### Calculated formation energy and volume per atom of crystals of space group R3m that contain phosphorus

Using PW91 as implemented in SIESTA, the formation energy and volume per atom of 8 crystals of space group R3m that contain phosphorus were calculated. The results are shown below. The mean atomic mass is not a result of the calculations but follows directly from the formula.

| crystal | formation energy (eV/atom) | volume per atom (Å³) | mean atomic mass (u) |
|---|---|---|---|
| GaInSbP | -0.214 | 28.6 | 84 |
| Al3In2Sb4P | -0.188 | 30.9 | 83 |
| In2B3Sb4P | 0.237 | 22.8 | 78 |
| Ga7Sb4P3 | -0.203 | 26.4 | 76 |
| BaZrPCl | -1.428 | 25.8 | 74 |
| Ga8SbAs2P5 | -0.342 | 23.0 | 62 |
| InBP2 | 0.105 | 18.9 | 47 |
| Al2PN | -0.784 | 15.5 | 25 |

Of all entries, Al2PN has the smallest volume per atom at 15.5 Å³, and Al3In2Sb4P the largest at 30.9 Å³. Crystals with a larger volume per atom mostly also have a higher mean atomic mass. For BaZrPCl (volume per atom 25.8 Å³, mean atomic mass 74 u) and In2B3Sb4P (volume per atom 22.8 Å³, mean atomic mass 78 u), the tendency fails: the larger volume per atom belongs to BaZrPCl, yet its mean atomic mass is lower. Among the 5 crystals that contain antimony, the volume per atom averages 26.3 Å³, while the others average 20.1 Å³.

Volumes from PW91 tend to be a little larger than measured, which makes the densities slightly too low.